## Films that contain zinc: electron affinity, band gap and ionisation energy

This table gives calculated values of the electron affinity, band gap and ionisation energy for 10 films that contain zinc. The calculations were carried out with r2SCAN in VASP 6.6.1. All structures had first been relaxed using PBE, and these calculations start from the relaxed geometries.

```
crystal          crystal structure                     film  electron affinity (eV)  band gap (eV)  ionisation energy (eV)
ZnGeAs2(110)                 I-42d                   10.2 Å                    4.59            0.6                    5.20
ZnO(10-10)                wurtzite                   11.4 Å                    4.79            1.3                    6.04
ZnAs(001)                     Pbca                    3.8 Å                    3.61            1.3                    4.88
Zn3TeSe2(10-10)                  –  10 Å, Te at the surface                    3.64            1.5                    5.15
Zn4S3O(10-10)                    –   13 Å, O at the surface                    3.69            2.1                    5.80
ZnTe(11-20)               wurtzite                   10.9 Å                    3.22            2.3                    5.57
MgZnO2(11-20)                  R3m                    8.2 Å                    3.42            2.4                    5.78
Zn4CdSe5(11-20)                R3m                    4.1 Å                    3.46            2.7                    6.11
MgZn4S5(11-20)                   –    8 Å, S at the surface                    3.28            3.2                    6.45
ZnWO4(001)                    P2/c                   10.0 Å                    4.59            3.5                    8.10
```

As a rule, though not without exceptions, the crystals whose ionisation energy is higher are also those whose band gap is larger. The comparison of ZnO(10-10) with ZnTe(11-20) runs against this pattern. Although ZnO(10-10) has a higher ionisation energy (6.04 eV versus 5.57 eV), its band gap of 1.3 eV is smaller than that of ZnTe(11-20) (2.3 eV). The largest band gap in the table belongs to ZnWO4(001) (3.5 eV), while ZnGeAs2(110) has the smallest (0.6 eV). Although ZnO(10-10) and Zn4CdSe5(11-20) are almost equal in ionisation energy, at 6.04 eV and 6.11 eV, their band gap differs markedly: 1.3 eV against 2.7 eV.